**Net spin moments per atom for crystals of three elements**

Here are net spin moments per atom for 8 crystals of three elements. The calculations used BLYP and were carried out in Quantum ESPRESSO. Geometries were taken from a PBE relaxation done beforehand. Mean atomic masses were not calculated by the method. They are taken from the formula.

```
crystal,structure,net moment per atom (μB),mean atomic mass (u)
MnCdTe2,R3m,1.250,106
MnCdSe2,R3m,1.250,81
K2MnTe2,Ibam,1.000,78
NbCo6Mo,P-6m2,0.198,68
MgMn2Se3,Cmcm,0.000,62
VWO5,Pmn2_1,0.134,45
Al8CoNi7,Pmmm,0.030,43
TiFeO3,R3c,0.800,30
```

For the 4 crystals that contain manganese, the net spin moment per atom averages 0.875 μB. For all others it averages 0.291 μB. Crystals with a higher mean atomic mass mostly have a larger net spin moment per atom as well. Compare MgMn2Se3 with TiFeO3. The mean atomic mass of MgMn2Se3, 62 u, is higher than the 30 u of TiFeO3. The net spin moment per atom of MgMn2Se3, 0.000 μB, is smaller than the 0.800 μB of TiFeO3. This goes against the tendency.